# Mean nearest-neighbour distance and work function across a set of films that contain hafnium

Listed below are mean nearest-neighbour distance and work function of 8 films that contain hafnium. Every value was calculated with PBE using VASP 6.6.1.

```
crystal         crystal structure                     film  mean nearest-neighbour distance (Å)  work function (eV)
HfC(110)              zinc blende                    5.4 Å                               2.1178                3.39
HfTiN(010)                   Cmmm                   15.1 Å                               2.1364                3.57
ZrHf2C3(110)                    –  10 Å, Zr at the surface                               2.2345                3.31
Zr2HfN3(001)               I4/mmm                   20.6 Å                               2.2507                2.12
Hf2PN(11-20)                 R-3m                    6.8 Å                               2.2744                3.80
HfPtSi(010)                  Pnma                    5.9 Å                               2.5306                4.53
Hf4Si3C(10-10)                  –   13 Å, C at the surface                               2.5854                4.05
Hf2Cu(001)                 I4/mmm                    5.6 Å                               2.7429                3.80
```

- In most cases, the work function is larger where the mean nearest-neighbour distance is larger.
- Against the trend, the work function of Zr2HfN3(001) (2.12 eV) is smaller than that of HfC(110) (3.39 eV), even though the mean nearest-neighbour distance of Zr2HfN3(001) is larger, 2.2507 Å against 2.1178 Å.
- Likewise, Hf2Cu(001) has a larger mean nearest-neighbour distance than HfPtSi(010) (2.7429 Å vs. 2.5306 Å), and still the work function of Hf2Cu(001), 3.80 eV, is smaller than that of HfPtSi(010), 4.53 eV.
- With a mean nearest-neighbour distance of 2.2345 Å and 2.2507 Å, ZrHf2C3(110) and Zr2HfN3(001) are close, but their work function differs clearly, 3.31 eV against 2.12 eV.